Crystals of space group C2/c that contain nitrogen: calculated band gap and volume per atom

In what follows, 9 crystals of space group C2/c that contain nitrogen are compared by their band gap and volume per atom, all calculated with PBEsol in VASP 6.6.1.

\begin{tabular}{lrr}
\hline
crystal & band gap (eV) & volume per atom (Å³) \\
\hline
HfTi2CN2 & 0.0 & 10.29 \\
TaNb3N4 & 0.0 & 10.43 \\
Ta3NbN4 & 0.0 & 10.46 \\
YScAlN3 & 0.5 & 11.45 \\
Zr2HfN3 & 0.0 & 11.65 \\
YSc2In2N5 & 1.5 & 12.40 \\
Ca2VN3 & 1.7 & 13.74 \\
Zn3Al2N4 & 1.3 & 13.86 \\
CsReN2F2 & 1.1 & 18.74 \\
\hline
\end{tabular}

As a rule, the band gap tends to be larger where the volume per atom is larger. For CsReN2F2, the volume per atom of 18.74 Å³ exceeds the 12.40 Å³ of YSc2In2N5, yet its band gap is smaller, 1.1 eV against 1.5 eV, contrary to the trend.